In UPET, we ran PET-OMAD-S+D3(BJ) calculations on 10 crystals that contain tellurium. The table holds the resulting longitudinal speed of sound, elastic constant C44 and mean nearest-neighbour distance.

```json
[
  {"crystal": "Mg3Te2S", "structure": "P3m1", "longitudinal speed of sound (km/s)": 4.084, "C44 (GPa)": 9.48, "mean nearest-neighbour distance (Å)": 2.58},
  {"crystal": "Mg2ZnCdTe4", "structure": "P3m1", "longitudinal speed of sound (km/s)": 3.478, "C44 (GPa)": 10.45, "mean nearest-neighbour distance (Å)": 2.70},
  {"crystal": "Mg6TeSe3S2", "structure": "P3m1", "longitudinal speed of sound (km/s)": 4.570, "C44 (GPa)": 10.93, "mean nearest-neighbour distance (Å)": 2.50},
  {"crystal": "CdTe", "structure": "wurtzite", "longitudinal speed of sound (km/s)": 3.183, "C44 (GPa)": 11.01, "mean nearest-neighbour distance (Å)": 2.78},
  {"crystal": "Cd3Te2S", "structure": "P3m1", "longitudinal speed of sound (km/s)": 3.436, "C44 (GPa)": 11.83, "mean nearest-neighbour distance (Å)": 2.64},
  {"crystal": "MgZn5Te3S3", "structure": "P3m1", "longitudinal speed of sound (km/s)": 4.360, "C44 (GPa)": 20.39, "mean nearest-neighbour distance (Å)": 2.43},
  {"crystal": "Zn3Te2S", "structure": "P3m1", "longitudinal speed of sound (km/s)": 4.126, "C44 (GPa)": 21.80, "mean nearest-neighbour distance (Å)": 2.45},
  {"crystal": "In4GeSb2Te", "structure": "I-42m", "longitudinal speed of sound (km/s)": 3.421, "C44 (GPa)": 23.08, "mean nearest-neighbour distance (Å)": 2.67},
  {"crystal": "InCuTe2", "structure": "I-42d", "longitudinal speed of sound (km/s)": 3.530, "C44 (GPa)": 25.82, "mean nearest-neighbour distance (Å)": 2.59},
  {"crystal": "GaBiTeO6", "structure": "P312", "longitudinal speed of sound (km/s)": 5.600, "C44 (GPa)": 71.34, "mean nearest-neighbour distance (Å)": 2.02}
]
```

The mean nearest-neighbour distance and the longitudinal speed of sound tend to move in opposite directions in this table, although not every pair of crystals follows the pattern. Not every pair fits. Take Mg2ZnCdTe4 (mean nearest-neighbour distance 2.70 Å, longitudinal speed of sound 3.478 km/s) and Cd3Te2S (mean nearest-neighbour distance 2.64 Å, longitudinal speed of sound 3.436 km/s): Mg2ZnCdTe4 has the larger mean nearest-neighbour distance, yet its longitudinal speed of sound is higher. Among the crystals in the table, 3 contain cadmium. Their mean longitudinal speed of sound is 3.366 km/s, compared with 4.242 km/s for all others.